Point defects in crystals that contain carbon: distance to the site's neighbours and change in volume per atom

The following 13 point defects in crystals that contain carbon are listed with their distance to the site's neighbours and change in volume per atom, as calculated in UPET 0.3.1 with PET-OMat-S.

```json
[
  {"crystal": "Zr3CN2", "crystal structure": "P-6m2", "defect": "16.7% Mo", "mean distance to neighbours (Å)": 2.2087, "change in volume (%)": -3.2},
  {"crystal": "ZrC", "crystal structure": "rock salt", "defect": "W-doped, cell of 32 atoms", "mean distance to neighbours (Å)": 2.2516, "change in volume (%)": -1.7},
  {"crystal": "Nb2AlC", "crystal structure": "P6_3/mmc", "defect": "25% Cd", "mean distance to neighbours (Å)": 3.1223, "change in volume (%)": 2.2},
  {"crystal": "HfSiC2", "crystal structure": "R3m", "defect": "Sb-doped, +2.25% biaxial strain in the (0001) plane, cell of 28 atoms", "mean distance to neighbours (Å)": 2.2365, "change in volume (%)": 1.3},
  {"crystal": "Si7C", "crystal structure": "R3", "defect": "Al-doped, cell of 32 atoms", "mean distance to neighbours (Å)": 2.4766, "change in volume (%)": 3.5},
  {"crystal": "Hf2CN", "crystal structure": "R-3m", "defect": "7.14% Ti", "mean distance to neighbours (Å)": 2.2689, "change in volume (%)": -1.1},
  {"crystal": "TiTaSi2C4", "crystal structure": "P3m1", "defect": "12.5% Al", "mean distance to neighbours (Å)": 2.0326, "change in volume (%)": 1.1},
  {"crystal": "Hf2TiCN2", "crystal structure": "P3m1", "defect": "B-doped, cell of 24 atoms", "mean distance to neighbours (Å)": 2.2471, "change in volume (%)": 0.9},
  {"crystal": "SnC", "crystal structure": "zinc blende", "defect": "N-doped, cell of 32 atoms", "mean distance to neighbours (Å)": 2.2278, "change in volume (%)": -0.3},
  {"crystal": "CuCSN", "crystal structure": "P6_3mc", "defect": "Cd-doped, cell of 32 atoms", "mean distance to neighbours (Å)": 2.1503, "change in volume (%)": 4.0},
  {"crystal": "MgBC", "crystal structure": "P-6m2", "defect": "12.5% Cl", "mean distance to neighbours (Å)": 1.8319, "change in volume (%)": 43.4},
  {"crystal": "Ta3Nb2C5", "crystal structure": "R-3m", "defect": "16.7% Hf", "mean distance to neighbours (Å)": 2.2724, "change in volume (%)": 0.6},
  {"crystal": "Ti5Al2C3", "crystal structure": "R-3m", "defect": "25% Pb", "mean distance to neighbours (Å)": 3.0785, "change in volume (%)": 2.7}
]
```

The distance to the site's neighbours of Nb2AlC with 25% Cd, 3.1223 Å, is the largest in the table. That of MgBC with 12.5% Cl, 1.8319 Å, is the smallest. No clear connection between change in volume per atom and distance to the site's neighbours is apparent here.